Computed values of band gaps for crystals of four elements

For 11 crystals of four elements, the band gaps given below were calculated with r2SCAN, using VASP 6.6.1. The crystal structures were relaxed beforehand with PBEsol, a different method from the one used for these values. Unlike the other columns, the mean atomic mass is obtained directly from the formula and not from the calculations.

| crystal | structure | band gap (eV) | mean atomic mass (u) |
|---|---|---|---|
| Ti2VCN2 | Immm | 0.000 | 31.12 |
| LaTi2FeO6 | I-42m | 0.000 | 38.65 |
| TaNbSiGe | Pmm2 | 0.000 | 93.64 |
| TiRuBi2O6 | P4/mmm | 0.000 | 66.29 |
| ZrTi2NbSi4 | Pmmm | 0.000 | 49.03 |
| Ga2InSbP2 | I-4m2 | 0.467 | 73.00 |
| ScAl2InN4 | P4/mmm | 0.821 | 33.72 |
| GaCuSeS | Cc | 0.835 | 61.08 |
| Rb4PdPtC4 | C2/m | 1.445 | 69.14 |
| Mg4GeSnO8 | P3m1 | 3.297 | 29.75 |
| SrHf2PbO6 | I-42m | 3.980 | 74.78 |

In this table the band gap and the mean atomic mass show no clear relation. For the 4 crystals that contain titanium, the band gap averages 0.000 eV. The remaining crystals average 1.549 eV. ScAl2InN4 and GaCuSeS have nearly the same band gap (0.821 eV and 0.835 eV) but clearly different values of mean atomic mass (33.72 u and 61.08 u).